### Data brief on crystals of three elements: exciton binding energy and refractive index at 589 nm with excitons

I ran HSE06+BSE calculations in VASP 6.6.1 on 6 crystals of three elements, and the table below collects their exciton binding energy and refractive index at 589 nm with excitons. All calculations start from structures relaxed with r2SCAN+D3(BJ). Mean atomic masses come from the chemical formulas and are not part of the computed results.

```
crystal  structure  binding energy of the lowest direct exciton (eV)  mean atomic mass (u)  refractive index at 589 nm, with excitons
CuC2N3        Cmcm                                             0.512                  21.6                                       2.43
AgC2N3        Cmcm                                             0.680                  29.0                                       2.13
ZrMo2O8       C2/m                                             0.886                  37.4                                       2.25
AlH2N         P3m1                                             0.993                  10.8                                       1.96
ZnH6C2      P2_1/c                                             1.290                  10.6                                       1.89
LiC2N3        Cmcm                                             2.071                  12.2                                       1.85
```

Crystals with a larger exciton binding energy mostly have a lower refractive index at 589 nm with excitons, though not in every case. ZrMo2O8 and AgC2N3 do not fit the tendency. With 0.886 eV against 0.680 eV, ZrMo2O8 has the larger exciton binding energy, while its refractive index at 589 nm with excitons of 2.25 is higher than the 2.13 of AgC2N3.